## Computed minimum direct gaps for a set of crystals that contain gallium

The following table summarises calculated minimum direct gaps for 9 crystals that contain gallium, obtained with PBE0 in VASP 6.6.1. Structural relaxation had been carried out with PBEsol before the properties were calculated. Of the quantities in the table, the mean atomic mass is the one that follows from the formula rather than from a calculation.

| crystal | mean atomic mass (u) | minimum direct gap (eV) |
|---|---|---|
| Sc2AlGaO6 (P-6m2) | 28.26 | 5.941 |
| Ga6SbAsP4 (Cm) | 61.58 | 2.405 |
| GaSb (wurtzite) | 95.74 | 1.426 |
| ScGaInN3 (Cm) | 45.25 | 3.231 |
| YSc2GaN4 (Pmmm) | 38.07 | 2.353 |
| AlGa3Sb3As (R3m) | 84.54 | 1.453 |
| Sc2AlGaN4 (Pmmm) | 30.33 | 2.712 |
| GaCuW2O8 (P2) | 52.41 | 2.086 |
| GaBP2 (P-4m2) | 35.62 | 2.123 |

- On the whole, the mean atomic mass runs against the minimum direct gap, with crystals of larger minimum direct gap mostly showing a lower mean atomic mass.
- Comparing Ga6SbAsP4 with GaBP2 shows a departure from the tendency: Ga6SbAsP4 has the larger minimum direct gap (2.405 eV versus 2.123 eV) but the higher mean atomic mass (61.58 u versus 35.62 u).
- Of the crystals listed, Sc2AlGaO6 has the largest minimum direct gap (5.941 eV), while the smallest minimum direct gap belongs to GaSb (1.426 eV).
- The 4 crystals that contain scandium have a mean minimum direct gap of 3.559 eV, while the mean for the remaining crystals is 1.899 eV.

Some of these crystals exist only on paper, and calculations of this kind do not reveal whether they can be made.